### The mean nearest-neighbour distance and effective electron mass of crystals that contain tungsten

Calculations with r2SCAN+D3(BJ) in VASP 6.6.1 give the mean nearest-neighbour distance and effective electron mass of the 12 crystals that contain tungsten collected in the table.

```
crystal           mean nearest-neighbour distance (Å)  electron mass (mₑ)
WMoTeSe3 (P3m1)                                 2.564               0.459
W3MoTe4S4 (Pm)                                  2.545               0.543
WMoTe2S2 (Cm)                                   2.514               0.557
WMo3Se4S4 (P3m1)                                2.456               0.588
W2TeS3 (C2/m)                                   2.453               0.559
WSeS (P6_3mc)                                   2.449               0.512
WMoSe2S2 (P-3m1)                                2.447               0.689
WMoSe2S2 (Cm)                                   2.441               0.575
WMoSeS3 (P3m1)                                  2.425               0.577
W3MoTeS7 (Cm)                                   2.424               0.585
WSe3 (P4/ncc)                                   2.345               0.365
WMo3S12 (P4)                                    2.154               0.388
```

Looking down the column for effective electron mass, we find the largest value for WMoSe2S2 (P-3m1) (0.689 mₑ) and the smallest for WSe3 (0.365 mₑ). The mean nearest-neighbour distance and the effective electron mass of these crystals do not appear to be related in any clear way. A similar mean nearest-neighbour distance does not mean a similar effective electron mass. For W2TeS3 the values are 2.453 Å and 0.559 mₑ, for WMoSe2S2 (P-3m1) they are 2.447 Å and 0.689 mₑ.